# Calculated densities of states near the Fermi level of crystals that contain sulfur

Listed below are 13 crystals that contain sulfur together with their densities of states near the Fermi level, as calculated in GPAW 26.7.0 at the r2SCAN+D3(BJ) level. We include the mean atomic mass for comparison, but it is derived from the formula rather than from the calculations.

| crystal | structure | mean atomic mass (u) | DOS within 0.2 eV of the Fermi level (states/eV per atom) |
|---|---|---|---|
| TaTeS | P-6m2 | 113.54 | 0.996 |
| VS2 | CdI2 type | 38.35 | 0.744 |
| NbWTe2S2 | Cm | 99.34 | 0.601 |
| TaMoTe2S2 | P3m1 | 99.37 | 0.531 |
| TiWTeS3 | P3m1 | 75.91 | 0.427 |
| VS6N2 | R3 | 30.15 | 0.394 |
| VSb2S6 | R3 | 54.09 | 0.380 |
| GeS2 | P6_3/mmc | 45.58 | 0.369 |
| TaWS4 | Pm | 82.17 | 0.359 |
| ReSnSe2S2 | P3m1 | 87.83 | 0.350 |
| NbWMoS6 | Cm | 62.78 | 0.302 |
| HfWSe2S2 | P3m1 | 97.40 | 0.140 |
| Pt2Se3S | Cm | 109.86 | 0.078 |

- In this table there is no clear relation between the density of states near the Fermi level and the mean atomic mass.
- Averaged over the 3 crystals that contain selenium, the density of states near the Fermi level is 0.189 states/eV per atom. For the remaining crystals it is 0.510 states/eV per atom.
- The density of states near the Fermi level ranges from 0.078 states/eV per atom for Pt2Se3S up to 0.996 states/eV per atom for TaTeS.